Films with (11-20) faces that contain silicon compared by density of states near the Fermi level and work function

The table lists the density of states near the Fermi level and work function of 7 films with (11-20) faces that contain silicon, all calculated with r2SCAN+rVV10 in VASP 6.6.1. The calculations start from crystal structures that PBEsol has already relaxed.

```
crystal          crystal structure                    film  DOS within 0.2 eV of the Fermi level (states/eV per atom)  work function (eV)
Si6SnC(11-20)                  R3m                   7.5 Å                                                      0.196               4.607
MoSi3C4(11-20)                P3m1                   7.7 Å                                                      0.231               4.884
CaSi2(11-20)                  R-3m                   7.7 Å                                                      0.254               3.587
FePdSi4(11-20)                R-3m                   5.6 Å                                                      0.379               4.928
TiTaSiC(11-20)                   –   7 Å, C at the surface                                                      0.541               4.771
TiTaSi2(11-20)                   –  7 Å, Si at the surface                                                      0.690               4.671
TiTaAlSi(11-20)                  –  7 Å, Al at the surface                                                      0.817               3.768
```

Of all entries, FePdSi4(11-20) shows the largest work function (4.928 eV), while CaSi2(11-20) shows the smallest work function (3.587 eV). Here the density of states near the Fermi level gives no clear guide to the work function.